This page collects the density and mean nearest-neighbour distance of 13 crystals that contain phosphorus, as calculated with PET-OMAD-S in UPET. The mean atomic mass was worked out from the formula of each crystal, not from the calculations.

\begin{tabular}{lrrr}
\hline
crystal & mean atomic mass (u) & density (g/cm³) & mean nearest-neighbour distance (Å) \\
\hline
Ta2NbP3 (Amm2) & 91 & 9.8 & 2.52 \\
BaPd2SbP (Cmm2) & 101 & 7.5 & 2.68 \\
Ga7Sb3As3P (P1) & 79 & 5.4 & 2.46 \\
Ga2InSbAsP (Cm) & 80 & 5.3 & 2.45 \\
Ga5InAs5P (P3m1) & 72 & 5.2 & 2.46 \\
Al4GaIn5As6P4 (Pm) & 66 & 4.5 & 2.45 \\
Al3GaIn2As3P3 (Cm) & 58 & 4.2 & 2.41 \\
AlIn2BP4 (Cm) & 49 & 4.0 & 2.22 \\
Al2InSbP2 (P3m1) & 59 & 4.0 & 2.47 \\
Al3Sb2P (Imm2) & 59 & 3.8 & 2.47 \\
Al6Sb2AsP3 (C2) & 48 & 3.4 & 2.44 \\
Al7As3P4 (R3m) & 38 & 3.0 & 2.39 \\
Al3B2P5 (Imm2) & 26 & 2.6 & 2.12 \\
\hline
\end{tabular}

There is a general tendency here: where the mean atomic mass is higher, the density is usually higher as well. One exception is Al2InSbP2 against Al3GaIn2As3P3: Al2InSbP2 has the higher mean atomic mass (59 u against 58 u), yet its density is lower, at 4.0 g/cm³ compared with 4.2 g/cm³. Al2InSbP2 is less dense than Al3GaIn2As3P3 despite its heavier atoms. This is because each atom occupies more space: 24.4 Å³ against 23.2 Å³. Ta2NbP3 has the highest density in the table, at 9.8 g/cm³, while Al3B2P5 has the lowest density, at 2.6 g/cm³.